## Computed volume per atom and elastic constant C13 of crystals that contain cadmium

For 16 crystals that contain cadmium, the volume per atom and elastic constant C13 listed in the table are results of calculations carried out with VASP 6.6.1 at the r2SCAN level.

| crystal | volume per atom (Å³) | C13 (GPa) |
|---|---|---|
| Ga2CdSiAs4 (I-42m) | 23.405 | 52 |
| KCdBi (P4/nmm) | 33.962 | 13 |
| AlCdSbSe (R3m) | 29.054 | 32 |
| CdPd (WC type) | 17.373 | 106 |
| Ga2CdSnAs4 (I-42m) | 25.474 | 47 |
| Cd2SeS (I-42d) | 27.121 | 51 |
| CdSiSb2 (I-42d) | 30.398 | 41 |
| Cd2SeS (R-3m) | 21.722 | 53 |
| Cd2HgTe3 (I-4m2) | 35.382 | 35 |
| SrCd2As2 (P-3m1) | 25.959 | 29 |
| MgCdSe2 (R3m) | 27.516 | 35 |
| CdSnAs2 (I-42d) | 28.404 | 45 |
| Mg2CdBi2 (P-3m1) | 28.729 | 26 |
| AlCd2AgS4 (I-42m) | 23.264 | 58 |
| CdSnSb2 (I-42d) | 35.003 | 34 |
| Cd2TeSe (P3m1) | 32.030 | 31 |

At one end of the range of elastic constants C13 stands CdPd with 106 GPa, at the other KCdBi with 13 GPa. On the whole, the elastic constant C13 and the volume per atom move in opposite directions: where the elastic constant C13 is higher, the volume per atom is usually smaller. One departure from the trend concerns CdSiSb2 and SrCd2As2. Although the elastic constant C13 of CdSiSb2 is higher, at 41 GPa compared with 29 GPa, its volume per atom is larger, 30.398 Å³ against 25.959 Å³.